This table gives calculated density and mean nearest-neighbour distance for 19 crystals that contain silicon. The method is SevenNet-0, and the program is SevenNet. The column of mean atomic masses is derived from the formulas rather than computed.

<table>
<tr><th>crystal</th><th>density (g/cm³)</th><th>mean atomic mass (u)</th><th>mean nearest-neighbour distance (Å)</th></tr>
<tr><td>SiO2 (I4_1/amd)</td><td>3.8</td><td>20.0</td><td>1.767</td></tr>
<tr><td>SiO2 (C2)</td><td>1.9</td><td>20.0</td><td>1.627</td></tr>
<tr><td>Sc2Al2SiO8 (Cm)</td><td>3.4</td><td>23.1</td><td>1.845</td></tr>
<tr><td>Ca2SiO4 (P-3m1)</td><td>3.1</td><td>24.6</td><td>1.812</td></tr>
<tr><td>Si7C (I-42m)</td><td>2.5</td><td>26.1</td><td>2.105</td></tr>
<tr><td>ZrSi2O6 (C2)</td><td>2.6</td><td>27.0</td><td>1.671</td></tr>
<tr><td>Si3SnO8 (P2/m)</td><td>5.0</td><td>27.6</td><td>1.832</td></tr>
<tr><td>HfSi2O6 (C2)</td><td>3.6</td><td>36.7</td><td>1.666</td></tr>
<tr><td>SiSn3O8 (P3)</td><td>3.2</td><td>42.7</td><td>1.813</td></tr>
<tr><td>CoNiSi2 (Pmc2_1)</td><td>6.0</td><td>43.4</td><td>2.300</td></tr>
<tr><td>Nb2Cr2SiC3 (P3m1)</td><td>6.5</td><td>44.2</td><td>2.154</td></tr>
<tr><td>ZrHfSiSnO8 (Pmmm)</td><td>6.4</td><td>45.4</td><td>1.974</td></tr>
<tr><td>V2CoRuSi2 (R-3m)</td><td>6.0</td><td>53.0</td><td>2.379</td></tr>
<tr><td>YSi (rock salt)</td><td>3.9</td><td>58.5</td><td>2.916</td></tr>
<tr><td>Si3Ge4Sn (P3m1)</td><td>4.3</td><td>61.7</td><td>2.455</td></tr>
<tr><td>ZrHfTiNbSi4 (Pm)</td><td>6.6</td><td>65.4</td><td>2.548</td></tr>
<tr><td>Ba2Si3Ge (Imm2)</td><td>4.4</td><td>71.9</td><td>2.711</td></tr>
<tr><td>Si3Ge3Sn4 (R3m)</td><td>4.7</td><td>77.7</td><td>2.559</td></tr>
<tr><td>PtW3Si5 (Imm2)</td><td>11.6</td><td>98.6</td><td>2.524</td></tr>
</table>

There is a tendency for the density to be higher in crystals whose mean atomic mass is higher. Compare Ba2Si3Ge with Nb2Cr2SiC3: a higher mean atomic mass for Ba2Si3Ge (71.9 u against 44.2 u) comes with a lower density (4.4 g/cm³ against 6.5 g/cm³). Why is Ba2Si3Ge the less dense crystal despite its heavier atoms? Its atoms take up more room, 26.885 Å³ per atom compared with 11.242 Å³ for Nb2Cr2SiC3. Since density is mean atomic mass divided by volume per atom, this accounts for the difference. Of all entries, PtW3Si5 shows the highest density and SiO2 (C2) the lowest density. A mean density of 3.7 g/cm³ holds for the 9 crystals that contain oxygen, against 5.7 g/cm³ for the rest.